Young's modulus and elastic constant C11 of crystals of space group P4/mbm

Below are the Young's modulus and elastic constant C11 for 9 crystals of space group P4/mbm. All values were calculated with PBEsol using VASP.

```
crystal   Young's modulus (GPa)  C11 (GPa)
Cr3B2                    529.70     621.91
Ta3B2                    478.83     564.13
YB2C2                    321.66     537.65
LaB2C2                   295.77     438.09
Ti2TaSi2                 295.41     375.21
ScB2C2                   294.63     575.95
SrTiO3                   290.52     339.75
LiTaO3                   262.07     255.31
Ti2PdSi2                 258.28     306.26
```

In most cases, a crystal with a higher elastic constant C11 also has a higher Young's modulus. Against this tendency, ScB2C2 has a higher elastic constant C11 than YB2C2 (575.95 GPa against 537.65 GPa) and still a lower Young's modulus (294.63 GPa against 321.66 GPa).